### Table of density, minimum direct gap, formation energy and volume per atom for crystals that contain tellurium

For 7 crystals that contain tellurium, the density, minimum direct gap, formation energy and volume per atom were calculated with rVV10. The calculations were run in VASP 6.6.1, and the results are collected in the table.

\begin{tabular}{lrrrrr}
\hline
crystal & structure & density (g/cm³) & minimum direct gap (eV) & formation energy (eV/atom) & volume per atom (Å³) \\
\hline
As2TeH4C & P2\_1/c & 3.23 & 1.081 & 0.51 & 18.870 \\
GeBi3SbTe7 & P3m1 & 6.87 & 0.311 & -0.18 & 34.546 \\
Mo2Te3Se & P3m1 & 7.15 & 0.494 & -0.26 & 25.318 \\
GeBi2Te2Se2 & R3m & 6.83 & 0.232 & -0.26 & 31.395 \\
Ge4TeSeS2 & Pm & 4.65 & 0.807 & -0.27 & 25.032 \\
Pb4TeSeS2 & Pm & 7.34 & 0.611 & -0.54 & 31.082 \\
W4TeS7 & P3m1 & 7.71 & 0.793 & -0.74 & 19.503 \\
\hline
\end{tabular}

The volume per atom of GeBi3SbTe7, 34.546 Å³, is the largest value in the table. At the other end, 18.870 Å³ is obtained for As2TeH4C. A tendency can be seen for the volume per atom to be smaller in crystals whose minimum direct gap is larger. This does not hold for every pair. GeBi3SbTe7 has a larger minimum direct gap than GeBi2Te2Se2 (0.311 eV against 0.232 eV), but a larger volume per atom (34.546 Å³ against 31.395 Å³). Among the listed crystals, 3 contain germanium. Their mean volume per atom is 30.324 Å³, against 23.693 Å³ for the others. Not all of these crystals are necessarily possible to make. Calculations of this kind cannot show this, and some of the crystals exist only on paper.